Crystals of space group Cm compared by density, effective hole mass, mean nearest-neighbour distance and formation energy

The table lists 11 crystals of space group Cm with their density, effective hole mass, mean nearest-neighbour distance and formation energy. All values come from r2SCAN calculations run in VASP 6.6.1. A word of caution. Some of these crystals exist only on paper. Calculations of this kind cannot tell whether they can be made.

```
crystal	density (g/cm³)	hole mass (mₑ)	mean nearest-neighbour distance (Å)	formation energy (eV/atom)
AlGa2As3	4.749	0.2	2.454	-0.51
Rb2Au2I5Cl	5.147	0.3	2.769	-0.98
ZnCd9Hg2S12	5.150	0.4	2.501	-0.71
YSc4AlN6	4.574	0.4	2.207	-1.92
ScAl2GaSb4	4.381	0.4	2.693	-0.30
Ge3C5	5.578	0.4	1.777	0.69
Zn3SeS2	4.558	0.4	2.354	-0.93
Si7GeC8	3.606	0.7	1.887	-0.27
Mg2ZnCd3O6	5.423	0.7	2.025	-1.82
ZrSi4Ge2SnO16	5.383	1.5	1.831	-2.50
Al3GaO6	4.260	3.9	1.814	-3.04
```

Now compare the effective hole mass with the mean nearest-neighbour distance. Crystals whose effective hole mass is larger mostly have a smaller mean nearest-neighbour distance. This is a tendency, not a strict rule. Compare Mg2ZnCd3O6 with Ge3C5. The effective hole mass is 0.7 mₑ for Mg2ZnCd3O6 and 0.4 mₑ for Ge3C5. The mean nearest-neighbour distance is 2.025 Å for Mg2ZnCd3O6 and 1.777 Å for Ge3C5. So here the trend breaks, since the mean nearest-neighbour distance of Mg2ZnCd3O6 is larger. The same thing happens with ScAl2GaSb4 and AlGa2As3. ScAl2GaSb4 has an effective hole mass of 0.4 mₑ, and AlGa2As3 has 0.2 mₑ. That gives ScAl2GaSb4 the larger effective hole mass. But in mean nearest-neighbour distance it is 2.693 Å against 2.454 Å, so ScAl2GaSb4's mean nearest-neighbour distance is larger.